What follows is a table of minimum direct gaps for 8 crystals of two elements, computed with MVS in VASP. For the structures themselves, a prior relaxation with HSE06+D3 was used. Mean atomic mass in the table comes from the formula, not from the calculations.

| crystal | structure | minimum direct gap (eV) | mean atomic mass (u) |
|---|---|---|---|
| CO2 | rutile | 8.22 | 15 |
| SiS2 | P2_1/c | 4.14 | 31 |
| GeS2 | P2_1/c | 3.52 | 46 |
| SnS2 | P2_1/c | 3.07 | 61 |
| GaSe | P-6m2 | 2.45 | 74 |
| WS2 | P6_3/mmc | 2.03 | 83 |
| MoSe2 | P6_3/mmc | 1.62 | 85 |
| NbS3 | P-1 | 0.81 | 47 |

For NbS3 the minimum direct gap is 0.81 eV, the smallest in the set, whereas CO2 reaches 8.22 eV, the largest. Mostly, the crystals with a larger minimum direct gap show a lower mean atomic mass. An exception shows up with GaSe, whose minimum direct gap of 2.45 eV is larger than that of NbS3 (0.81 eV). Its mean atomic mass, 74 u, is nonetheless higher than the 47 u of NbS3.